**Results for crystals of space group C2/m: Debye temperature and shear modulus**

The values in this table were calculated, not taken from elsewhere: Debye temperature and shear modulus for 8 crystals of space group C2/m, from PET-MAD-S 1.6 runs in UPET.

| crystal | elastic Debye temperature (K) | shear modulus (GPa) |
|---|---|---|
| SrTl2PbI6 | 102 | 6.56 |
| GeSnBi2Sb2Te8 | 150 | 14.16 |
| W5Se8 | 257 | 43.84 |
| Y2ScInN4 | 575 | 104.53 |
| Ti2WMoC4 | 634 | 148.70 |
| TiNbN2 | 680 | 135.92 |
| ZrTi4N5 | 769 | 146.87 |
| Sc4AlN5 | 921 | 164.39 |

There was a general tendency for a higher shear modulus to go with a higher Debye temperature. One exception was Ti2WMoC4: its shear modulus was higher than that of TiNbN2 (148.70 GPa against 135.92 GPa), yet its Debye temperature was lower (634 K against 680 K). Averaged over the 4 crystals that contain nitrogen, the shear modulus was 137.93 GPa. For the others the mean was 53.31 GPa.